# Results for crystals of space group P-3m1 that contain sulfur: minimum direct gap and volume per atom

For 9 crystals of space group P-3m1 that contain sulfur, the minimum direct gap and volume per atom were calculated with optB88-vdW. The calculations were performed with SIESTA 5.4.2, and the results are collected in the table. The column for the mean atomic mass contains no calculated results, since this quantity is determined by the formula.

| crystal | mean atomic mass (u) | minimum direct gap (eV) | volume per atom (Å³) |
|---|---|---|---|
| TiSnS4 | 49.14 | 0.464 | 21.41 |
| ZrSnS4 | 56.36 | 1.391 | 23.03 |
| Sb2S3 | 67.94 | 0.379 | 25.76 |
| ZrTiS4 | 44.56 | 0.370 | 20.97 |
| K3NaS2O8 | 23.74 | 5.476 | 14.40 |
| Sc2Ge2S5 | 43.94 | 1.159 | 21.20 |
| CdZnS2 | 60.48 | 1.231 | 21.95 |
| HfSnS4 | 70.91 | 1.521 | 22.85 |
| HfSeS | 96.51 | 1.079 | 24.21 |

The volume per atom ranges from 14.40 Å³ for K3NaS2O8 to 25.76 Å³ for Sb2S3. Where the mean atomic mass is higher, the volume per atom is mostly larger too. This trend is not followed by ZrTiS4 and Sc2Ge2S5. For ZrTiS4, the mean atomic mass is 44.56 u and the volume per atom is 20.97 Å³, while for Sc2Ge2S5 they are 43.94 u and 21.20 Å³. Thus the mean atomic mass of ZrTiS4 is higher, but its volume per atom is smaller.